Mean nearest-neighbour distance and density of crystals of four elements

For 11 crystals of four elements, the mean nearest-neighbour distance and density given here were computed at the PET-OMAD-S level using UPET. Unlike the other columns, the mean atomic mass is obtained from the formula rather than from the calculations.

```
crystal      structure  mean nearest-neighbour distance (Å)  density (g/cm³)  mean atomic mass (u)
KSr2AsI2         P-6m2                                3.277              4.1                    91
CsGaCuAs2        P-4m2                                2.689              5.2                    83
Al2Ga3Sb4As         Cm                                2.577              5.0                    83
CaAu2SiS4         I222                                2.274              5.5                    74
Ga3InAs3P         Pmm2                                2.427              5.2                    72
SrGaSnH           P3m1                                2.177              5.4                    69
BeCdSn2P4          I-4                                2.314              4.5                    60
LiIn2CuS4          I-4                                2.347              4.1                    54
Sc2GaInN4         P3m1                                2.044              5.0                    41
Al2In2BN5        I-4m2                                1.909              5.4                    36
Al3B3Sb2N4          Cm                                1.740              4.2                    34
```

The largest mean nearest-neighbour distance in the table belongs to KSr2AsI2 (3.277 Å), and the smallest to Al3B3Sb2N4 (1.740 Å). There is a general tendency for the mean nearest-neighbour distance to increase along with the mean atomic mass, with some departures from it. CaAu2SiS4 and LiIn2CuS4 run counter to this tendency. CaAu2SiS4 has the higher mean atomic mass of the two, 74 u against 54 u, but a smaller mean nearest-neighbour distance, 2.274 Å against 2.347 Å.